We used the unnamed code with r2SCAN to calculate the change in volume per atom, distance to the site's neighbours and density of states near the Fermi level of 6 tin-doped crystals. The table shows what came out.

| crystal | crystal structure | defect | change in volume (%) | mean distance to neighbours (Å) | DOS within 0.4 eV of the Fermi level (states/eV per atom) |
|---|---|---|---|---|---|
| Al3Cu2 | P-3m1 | Sn-doped, cell of 30 atoms | 2.327 | 2.6098 | 0.243 |
| BaIn9Ir2 | P6/mmm | Sn-doped, cell of 24 atoms | 0.546 | 3.1902 | 0.258 |
| SrAl2GaSi | P-3m1 | Sn-doped, cell of 40 atoms | 1.060 | 2.7339 | 0.291 |
| VO2 | P4_2/mnm | Sn-doped, cell of 24 atoms | 3.209 | 2.0448 | 0.374 |
| Co2NiS4 | spinel | Sn-doped, cell of 28 atoms | 4.967 | 2.4981 | 0.566 |
| Ta2NbWMo2 | Cmm2 | Sn-doped, cell of 24 atoms | 0.821 | 2.8309 | 0.650 |

Crystals with a larger distance to the site's neighbours mostly have a smaller change in volume per atom. Sn-doped Co2NiS4 and Sn-doped VO2 depart from this pattern. The distance to the site's neighbours is larger for Sn-doped Co2NiS4 (2.4981 Å) than for Sn-doped VO2 (2.0448 Å), yet the change in volume per atom of Sn-doped Co2NiS4, at 4.967 %, is larger than the 3.209 % found for Sn-doped VO2. The largest change in volume per atom we found belongs to Sn-doped Co2NiS4, at 4.967 %. The smallest belongs to Sn-doped BaIn9Ir2, at 0.546 %.